Below are calculated values of the elastic constant C13 and density for 10 crystals of space group P4/mmm that contain palladium, obtained with PBEsol in GPAW.

```
crystal  C13 (GPa)  density (g/cm³)
TaPd           164           15.108
HgPd           137           14.941
Hg2Pd           80           12.920
ZnPd           153           10.408
FePd           150           10.162
Ti3Pd5         138            9.310
Pd2SiGe        119            8.811
CdPdO2          80            8.535
MgPd           100            7.002
Mg2ZnPd         67            5.614
```

The density is highest for TaPd (15.108 g/cm³) and lowest for Mg2ZnPd (5.614 g/cm³). The elastic constant C13 and the density broadly rise together: a higher elastic constant C13 usually comes with a higher density. Ti3Pd5 and Hg2Pd go against this tendency: with an elastic constant C13 of 138 GPa, Ti3Pd5 exceeds Hg2Pd (80 GPa) in this respect, yet its density, 9.310 g/cm³, is lower than that of Hg2Pd, 12.920 g/cm³.